# Results for crystals that contain germanium: transverse speed of sound, lattice thermal conductivity at 300 K and Poisson's ratio

This entry records transverse speed of sound, lattice thermal conductivity at 300 K and Poisson's ratio of 8 crystals that contain germanium. The values were calculated with PET-OMat-S+D3(BJ), using UPET 0.3.1.

| crystal | transverse speed of sound (km/s) | lattice thermal conductivity at 300 K (W/(m K)) | Poisson's ratio |
|---|---|---|---|
| Cu2HgGeTe4 (I-42m) | 1.633 | 2.00 | 0.35 |
| MgCu2GeTe4 (I-42m) | 1.802 | 3.68 | 0.34 |
| LiGeBSe4 (I-4) | 1.930 | 4.49 | 0.30 |
| TiPdGe (half-Heusler) | 2.739 | 27.70 | 0.34 |
| LiGeBS4 (I-4) | 2.869 | 7.73 | 0.29 |
| Sr6GeO8 (Fm-3m) | 3.430 | 4.46 | 0.25 |
| Ca6GeO8 (Fm-3m) | 4.528 | 9.04 | 0.23 |
| SiGeO4 (Cmmm) | 5.326 | 48.93 | 0.25 |

In most pairs of crystals, the one with the higher transverse speed of sound had the lower Poisson's ratio. TiPdGe and LiGeBSe4 did not fit the tendency. TiPdGe had the higher transverse speed of sound, 2.739 km/s against 1.930 km/s, and still the higher Poisson's ratio, 0.34 against 0.30.